## Results for crystals that contain silicon: maximum zone-centre phonon frequency without LO shift, minimum optical phonon frequency and density

The table below lists the maximum zone-centre phonon frequency without LO shift, minimum optical phonon frequency and density of 11 crystals that contain silicon. All values were calculated with optB88-vdW in SIESTA.

<table>
<tr><th>crystal</th><th>structure</th><th>max. phonon at Γ, no LO shift (cm⁻¹)</th><th>min. optical phonon at Γ (cm⁻¹)</th><th>density (g/cm³)</th></tr>
<tr><td>RuSi2</td><td>fluorite</td><td>239</td><td>219.5</td><td>5.5</td></tr>
<tr><td>RuMoSi</td><td>half-Heusler</td><td>307</td><td>224.3</td><td>7.6</td></tr>
<tr><td>CoMoSi</td><td>half-Heusler</td><td>315</td><td>271.4</td><td>7.1</td></tr>
<tr><td>SiSn</td><td>wurtzite</td><td>342</td><td>38.8</td><td>4.3</td></tr>
<tr><td>Co2NiSi6</td><td>I4/mmm</td><td>389</td><td>130.5</td><td>4.8</td></tr>
<tr><td>SrSi2</td><td>P4_132</td><td>399</td><td>54.4</td><td>3.4</td></tr>
<tr><td>FeSi</td><td>P2_13</td><td>471</td><td>217.7</td><td>6.2</td></tr>
<tr><td>OsSi</td><td>P2_13</td><td>472</td><td>125.6</td><td>12.9</td></tr>
<tr><td>Si3Ge</td><td>P2_1/m</td><td>488</td><td>67.8</td><td>3.0</td></tr>
<tr><td>ZnSiN2</td><td>R-3m</td><td>701</td><td>93.8</td><td>5.7</td></tr>
<tr><td>TiSiO4</td><td>Cmmm</td><td>842</td><td>109.2</td><td>4.1</td></tr>
</table>

In most pairs of crystals, the one with the higher minimum optical phonon frequency also has the higher density. The minimum optical phonon frequency of RuSi2 is higher than that of OsSi, 219.5 cm⁻¹ compared with 125.6 cm⁻¹, and still its density is lower: 5.5 g/cm³ for RuSi2, 12.9 g/cm³ for OsSi. Of all crystals in the table, OsSi has the highest density, at 12.9 g/cm³, and Si3Ge the lowest, at 3.0 g/cm³.